Calculated band gaps for crystals of space group P-43m

For 9 crystals of space group P-43m, I calculated the band gaps with HSEsol in VASP 6.6.1, and the results are in the table below. These calculations start from structures that had already been relaxed with PBE. The mean atomic mass in the table is not a calculated result. It follows directly from the formula.

| crystal | mean atomic mass (u) | band gap (eV) |
|---|---|---|
| In4AsP3 | 78 | 0.901 |
| AlGa3P4 | 45 | 2.212 |
| NaLi4Ag3S4 | 42 | 2.022 |
| Cd4Te3Se | 114 | 1.202 |
| Ga4SbAs3 | 78 | 0.471 |
| GaAl3As4 | 56 | 1.725 |
| Mg4ZrN4 | 27 | 3.523 |
| SrLi3AlTe4 | 72 | 2.154 |
| Cd4TeSe3 | 102 | 1.211 |

On the whole, the mean atomic mass falls as the band gap rises in this table. Cd4Te3Se and Ga4SbAs3 go the other way. The band gap is 1.202 eV for Cd4Te3Se and 0.471 eV for Ga4SbAs3, so larger for Cd4Te3Se, but the mean atomic mass of Cd4Te3Se is higher, 114 u against 78 u.